Below are 14 crystals that contain zinc. We calculated their band gaps with HSE06@PBE, using GPAW. We did not relax the structures with the same method. The relaxation was done before, with PBE. The mean atomic mass is not a calculated result. It follows from the formula.

```json
[
  {"crystal": "ZnCd4Se5", "structure": "R3m", "band gap (eV)": 1.29, "mean atomic mass (u)": 91},
  {"crystal": "CaZn2TeS2", "structure": "Imm2", "band gap (eV)": 1.35, "mean atomic mass (u)": 60},
  {"crystal": "K4ZnAsP", "structure": "R3m", "band gap (eV)": 1.39, "mean atomic mass (u)": 47},
  {"crystal": "Zn5Te3Se2", "structure": "Cm", "band gap (eV)": 1.71, "mean atomic mass (u)": 87},
  {"crystal": "MgZn5Te6", "structure": "Cm", "band gap (eV)": 1.96, "mean atomic mass (u)": 93},
  {"crystal": "MgZn3Te4", "structure": "P3m1", "band gap (eV)": 1.99, "mean atomic mass (u)": 91},
  {"crystal": "ZnSiN2", "structure": "P3m1", "band gap (eV)": 2.07, "mean atomic mass (u)": 30},
  {"crystal": "Mg2Zn2TeSeS2", "structure": "P1", "band gap (eV)": 2.26, "mean atomic mass (u)": 56},
  {"crystal": "MgZn3Se4", "structure": "Cm", "band gap (eV)": 2.34, "mean atomic mass (u)": 67},
  {"crystal": "Ca3ZnO4", "structure": "Pm-3m", "band gap (eV)": 2.43, "mean atomic mass (u)": 31},
  {"crystal": "Mg4ZnS5", "structure": "I4/m", "band gap (eV)": 2.83, "mean atomic mass (u)": 32},
  {"crystal": "LiZnF3", "structure": "cubic perovskite", "band gap (eV)": 2.90, "mean atomic mass (u)": 26},
  {"crystal": "MgZnO2", "structure": "I-42d", "band gap (eV)": 3.66, "mean atomic mass (u)": 30},
  {"crystal": "LiZnF3", "structure": "Cmcm", "band gap (eV)": 6.76, "mean atomic mass (u)": 26}
]
```

As a rule, a larger band gap comes with a lower mean atomic mass. There may be exceptions. Compare MgZn3Te4 (band gap 1.99 eV, mean atomic mass 91 u) with CaZn2TeS2 (band gap 1.35 eV, mean atomic mass 60 u). MgZn3Te4 has the larger band gap, yet the higher mean atomic mass.